### Crystals that contain indium: calculated band gaps

Using WC in GPAW, we computed the band gaps of 12 crystals that contain indium. The table summarizes what came out. Keep in mind that the geometries come from an earlier relaxation with r2SCAN. The mean atomic mass is listed for reference only. It is taken from the formula and was not calculated.

```json
[
  {"crystal": "CuInS2 (Aem2)", "mean atomic mass (u)": 61, "band gap (eV)": 0.000},
  {"crystal": "Zn4AlInO7 (P6_3/mmc)", "mean atomic mass (u)": 40, "band gap (eV)": 1.226},
  {"crystal": "In5AsP4 (Cm)", "mean atomic mass (u)": 77, "band gap (eV)": 0.240},
  {"crystal": "In4SbAs2P (Pm)", "mean atomic mass (u)": 95, "band gap (eV)": 0.000},
  {"crystal": "Ga5InP6 (P3m1)", "mean atomic mass (u)": 54, "band gap (eV)": 1.079},
  {"crystal": "AlInAs2 (R3m)", "mean atomic mass (u)": 73, "band gap (eV)": 0.450},
  {"crystal": "Zn3InAs2P (P-6m2)", "mean atomic mass (u)": 70, "band gap (eV)": 0.000},
  {"crystal": "GaInP2 (P3m1)", "mean atomic mass (u)": 62, "band gap (eV)": 0.560},
  {"crystal": "Al3InAs4 (Amm2)", "mean atomic mass (u)": 62, "band gap (eV)": 1.072},
  {"crystal": "AlGaIn6N8 (Cm)", "mean atomic mass (u)": 56, "band gap (eV)": 0.278},
  {"crystal": "ScIn3N4 (Pm)", "mean atomic mass (u)": 56, "band gap (eV)": 0.655},
  {"crystal": "In6WO12 (R-3)", "mean atomic mass (u)": 56, "band gap (eV)": 1.980}
]
```

CuInS2 and Al3InAs4 have nearly the same mean atomic mass (61 u and 62 u), but clearly different band gap: 0.000 eV against 1.072 eV. In most rows, a higher mean atomic mass is paired with a smaller band gap. Treat this as a tendency, not a rule. AlInAs2 and CuInS2 go against this tendency. The mean atomic mass of AlInAs2 (73 u) is higher than that of CuInS2 (61 u), yet its band gap (0.450 eV) is larger than the band gap of CuInS2 (0.000 eV).